Calculated Fermi velocity and volume per atom of crystals of two elements

This table summarizes Fermi velocity and volume per atom of 13 crystals of two elements, as computed at the r2SCAN level with VASP 6.6.1.

```
crystal,structure,mean Fermi velocity (×10⁵ m/s),volume per atom (Å³)
Ag2Bi,P6/mmm,8.762,22.262
AlPd3,Cu3Au type,3.669,14.544
TiRe,CsCl type,6.050,14.947
Al3Ru,R-3m,8.272,15.035
In3Sb,Pmm2,8.272,27.718
LiRh,WC type,4.571,13.076
NbGe,zinc blende,3.287,24.717
LaO2,I4/mmm,5.390,13.603
In3Au,P4/mmm,10.178,23.632
ThLa,CsCl type,3.573,34.291
TcN,NiAs type,5.627,9.581
ZnAg3,Cu3Au type,13.115,16.519
FeNi3,P4/mmm,3.173,10.857
```

No clear relation between volume per atom and Fermi velocity is apparent in this table.